**Drude plasma energy and lattice parameter c across crystals of space group Cmcm**

The Drude plasma energy and lattice parameter c shown below for 9 crystals of space group Cmcm were calculated with PBEsol, with every run done in Quantum ESPRESSO.

```
crystal  Drude plasma energy (eV)  c (Å)
NiB                          4.94  2.967
BaSi                         2.08  4.079
NbB                          4.84  3.152
SrSi                         2.55  4.001
ScSi                         3.93  3.634
MoB                          6.86  3.068
VB                           4.15  2.947
CaSi                         3.03  3.863
WB                           7.40  3.087
```

Where the Drude plasma energy is higher, the lattice parameter c is usually smaller. The trend has exceptions. WB has a higher Drude plasma energy than VB (7.40 eV against 4.15 eV), yet its lattice parameter c, 3.087 Å, is larger than that of VB, 2.947 Å. For the other crystals the mean Drude plasma energy is 2.90 eV, whereas the 5 crystals that contain boron average 5.64 eV. WB has the highest Drude plasma energy in the set, at 7.40 eV, while the lowest Drude plasma energy belongs to BaSi, at 2.08 eV.